# Results for films that contain fluorine: ionisation energy, minimum direct gap and electron affinity

For 6 films that contain fluorine, the ionisation energy, minimum direct gap and electron affinity were calculated with PBE+D3(BJ) using VASP. The results are collected in the following table. The geometries were taken from an earlier relaxation carried out with PBEsol.

```
crystal        crystal structure                   film  ionisation energy (eV)  minimum direct gap (eV)  electron affinity (eV)
KF(110)                rock salt                  9.4 Å                     5.6                    4.654                     0.9
BaIF(100)                 P4/nmm                  9.2 Å                     5.2                    3.708                     1.5
BaZnAsF(100)              P4/nmm                  4.2 Å                     3.9                    1.049                     2.9
Al4N3F3(100)                  C2                 16.2 Å                     4.8                    1.740                     3.1
SrCdSbF(100)              P4/nmm                  4.4 Å                     3.6                    0.379                     3.2
Cu5Cl3F2(110)                  –  9 Å, F at the surface                     4.7                    1.198                     4.0
```

At the two ends of the range in minimum direct gap are SrCdSbF(100), with 0.379 eV, and KF(110), with 4.654 eV. Without exception, the order of the crystals by ionisation energy matches their order by minimum direct gap.